In this section we look at 10 crystals of space group Cmcm, whose density of states near the Fermi level, density and lattice parameter a were calculated with rev-vdW-DF2 in VASP 6.6.1 and are given in the table below.

<table>
<tr><th>crystal</th><th>DOS within 0.2 eV of the Fermi level (states/eV per atom)</th><th>density (g/cm³)</th><th>a (Å)</th></tr>
<tr><td>GeH4</td><td>0.14</td><td>2.877</td><td>3.9637</td></tr>
<tr><td>CoGeH3</td><td>0.42</td><td>4.977</td><td>3.1464</td></tr>
<tr><td>CuO2</td><td>1.00</td><td>5.654</td><td>2.9688</td></tr>
<tr><td>CoSnH3</td><td>0.44</td><td>5.732</td><td>3.2478</td></tr>
<tr><td>CdSe</td><td>0.08</td><td>6.306</td><td>3.9172</td></tr>
<tr><td>CeTe3</td><td>1.85</td><td>7.042</td><td>4.3979</td></tr>
<tr><td>NiB</td><td>0.30</td><td>7.210</td><td>2.9376</td></tr>
<tr><td>CoPbH3</td><td>0.45</td><td>7.897</td><td>3.2840</td></tr>
<tr><td>HfSi2</td><td>0.25</td><td>7.983</td><td>3.6761</td></tr>
<tr><td>HgS</td><td>0.35</td><td>8.640</td><td>3.7516</td></tr>
</table>

For these crystals, knowing the lattice parameter a tells us little about the density of states near the Fermi level, since the two are not clearly related here. Along CoGeH3 0.42 states/eV per atom, CoSnH3 0.44 states/eV per atom, CoPbH3 0.45 states/eV per atom, where only one element changes and it descends its group, the density of states near the Fermi level increases at every step.